We calculated the band gap, effective electron mass and effective hole mass for 9 crystals that contain phosphorus using LDA in SIESTA 5.4.2, and the results are gathered in the table. The crystal structures were relaxed beforehand with PBEsol, a different method from the one used for the values here. Unlike the other columns, the mean atomic mass comes from the formula alone and needs no calculation.

| crystal | structure | band gap (eV) | electron mass (mₑ) | hole mass (mₑ) | mean atomic mass (u) |
|---|---|---|---|---|---|
| GaIn2P3 | P3m1 | 0.53 | 0.07 | 0.1 | 65.38 |
| Ga5SbAs2P2 | Cm | 0.41 | 0.04 | 0.1 | 68.22 |
| Li6AsPO8 | P23 | 4.33 | 0.63 | 1.9 | 17.22 |
| AlGa4P5 | R3m | 1.45 | 0.33 | 0.2 | 46.07 |
| Ga4InP5 | R3m | 1.07 | 0.19 | 0.2 | 54.86 |
| AlGa2P3 | P3m1 | 1.48 | 0.36 | 0.2 | 43.23 |
| Pt4SbP7 | R3 | 0.66 | 0.20 | 0.2 | 93.24 |
| Al3GaInAs2P3 | Pm | 0.96 | 0.14 | 0.3 | 50.83 |
| Al3InSb2P2 | Fmm2 | 0.47 | 0.16 | 0.2 | 62.65 |

Of all entries, Li6AsPO8 has the largest band gap (4.33 eV) and Ga5SbAs2P2 has the smallest band gap (0.41 eV). There is a general tendency for a larger band gap to go with a larger effective electron mass. Do not expect it to hold for every pair. The trend does not hold for GaIn2P3 compared with Al3InSb2P2. Although GaIn2P3 has the larger band gap, 0.53 eV against 0.47 eV, its effective electron mass of 0.07 mₑ is smaller than the 0.16 mₑ of Al3InSb2P2.